**Maximum shift of a host atom and outward shift of the neighbours for point defects in crystals that contain germanium: calculated values**

We computed maximum shift of a host atom and outward shift of the neighbours with PET-OMat-S in UPET for 9 point defects in crystals that contain germanium, and the table gives the results.

| crystal | crystal structure | defect | max. shift of a host atom (Å) | mean outward shift of neighbours (Å) |
|---|---|---|---|---|
| Si3Ge2 | Imm2 | Si-on-Ge antisite (next to 4 Ge), cell of 30 atoms | 0.0 | 0.0 |
| GeSnO4 | I-4m2 | Sn-on-Ge antisite, cell of 30 atoms | 0.2 | 0.1 |
| MgGeN2 | R3m | Ge-on-Mg antisite, cell of 28 atoms | 0.2 | −0.1 |
| Be2SiGeAs4 | I-4 | As vacancy, cell of 31 atoms | 0.4 | 0.0 |
| GeSn2Te4 | C2/m | Te vacancy (5-fold site), cell of 34 atoms | 0.3 | 0.1 |
| Si7Ge | R3m | Si vacancy (site 5 of 7), cell of 31 atoms | 0.8 | 0.2 |
| Si14GeSn | Amm2 | Si vacancy (site 7 of 7), cell of 31 atoms | 0.8 | 0.3 |
| CsGeI3 | R3m | I vacancy, cell of 44 atoms | 0.5 | 0.2 |
| Si2GeC | Cm | Si vacancy (site 6 of 6), cell of 23 atoms | 0.5 | 0.4 |

The maximum shift of a host atom and the outward shift of the neighbours move in the same direction for most of these crystals, with a larger maximum shift of a host atom generally meaning a larger outward shift of the neighbours. The tendency does not hold for the As vacancy in Be2SiGeAs4 and the Sn-on-Ge antisite in GeSnO4. The maximum shift of a host atom is 0.4 Å for the As vacancy in Be2SiGeAs4 and 0.2 Å for the Sn-on-Ge antisite in GeSnO4, while the outward shift of the neighbours is 0.0 Å and 0.1 Å respectively, so the outward shift of the neighbours of the As vacancy in Be2SiGeAs4 is smaller.